## Crystals of three elements, with computed Debye temperature, effective hole mass and Young's modulus

The table below lists the Debye temperature, effective hole mass and Young's modulus of 7 crystals of three elements, as calculated with PBE in CP2K.

```
crystal                     elastic Debye temperature (K)  hole mass (mₑ)  Young's modulus (GPa)
SiGeO4 (I-4m2)                                      736.6             2.6                    265
HfGeO4 (I-4m2)                                      407.1             4.4                    149
LaScO3 (P-6m2)                                      354.4             1.5                     88
CsPbCl3 (cubic perovskite)                          156.1             0.2                     25
CsAlS2 (Fd-3m)                                      234.4             0.9                     38
Al4AsP3 (Amm2)                                      496.0             0.3                    116
LiSbS2 (P-3m1)                                      288.8             0.7                     56
```

The Young's modulus and the effective hole mass are seen to rise together in most cases, so that crystals with a higher Young's modulus tend to show a larger effective hole mass. If Al4AsP3 is compared with CsAlS2, the tendency is seen to be reversed. The Young's modulus of Al4AsP3 (116 GPa) is higher than that of CsAlS2 (38 GPa), whereas its effective hole mass (0.3 mₑ) is smaller than that of CsAlS2 (0.9 mₑ). The effective hole mass ranges from 0.2 mₑ for CsPbCl3 to 4.4 mₑ for HfGeO4. Averaged over the 3 crystals that contain oxygen, the effective hole mass comes to 2.8 mₑ, against 0.5 mₑ for the crystals that do not.